Comparing elastic constant C12, mean nearest-neighbour distance and elastic constant C11 across crystals that contain silver

For 6 crystals that contain silver, we worked out the elastic constant C12, mean nearest-neighbour distance and elastic constant C11. The method was PBE, and the program was GPAW. The table shows the values.

```
crystal       structure  C12 (GPa)  mean nearest-neighbour distance (Å)  C11 (GPa)
YAgS2              R-3m         53                                2.769     122.03
VAg3         Cu3Au type         85                                2.920     111.25
YAg           CsCl type         54                                3.153      93.66
GaAgSi     half-Heusler         64                                2.652      82.53
CuAgBr2             R3m         25                                2.540      41.28
TiTl2AgF6         Fm-3m         15                                2.247      31.79
```

- YAg has the largest mean nearest-neighbour distance in the table, at 3.153 Å. TiTl2AgF6 has the smallest mean nearest-neighbour distance, at 2.247 Å.
- There is a trend in the table. Crystals with a higher elastic constant C11 tend to have a larger mean nearest-neighbour distance.
- Compare YAgS2 with YAg. The elastic constant C11 is higher for YAgS2 (122.03 GPa) than for YAg (93.66 GPa). But the mean nearest-neighbour distance of YAgS2 (2.769 Å) is smaller than that of YAg (3.153 Å).